# Calculated band gaps for crystals of space group C2

The table below lists the band gaps of 9 crystals of space group C2, calculated with revTPSS in VASP 6.6.1. All calculations used structures that had previously been relaxed with PBE. The column for mean atomic mass requires no calculation, since it is determined by the chemical formula.

```
crystal       band gap (eV)  mean atomic mass (u)
Li4Cd2SiGeO8          2.675                    30
Si2GeSnO8             3.549                    31
TiGe2O6               4.232                    32
Zr6TiGeO16            3.642                    38
SiGe2PbO8             1.837                    42
TiVSi3Ge              0.000                    43
Mg2SiSnAs4            1.058                    62
TiTaSi3Ge             0.000                    64
Ti3Al4W9              0.000                   119
```

Crystals with a larger band gap tend to have a lower mean atomic mass, although the relation is not strict. A counterexample is provided by TiGe2O6 and Li4Cd2SiGeO8. The former has the larger band gap, 4.232 eV as opposed to 2.675 eV, but the higher mean atomic mass, 32 u as opposed to 30 u. Taken as a group, the 5 crystals that contain oxygen have a mean band gap of 3.187 eV, against 0.265 eV for the rest of the table.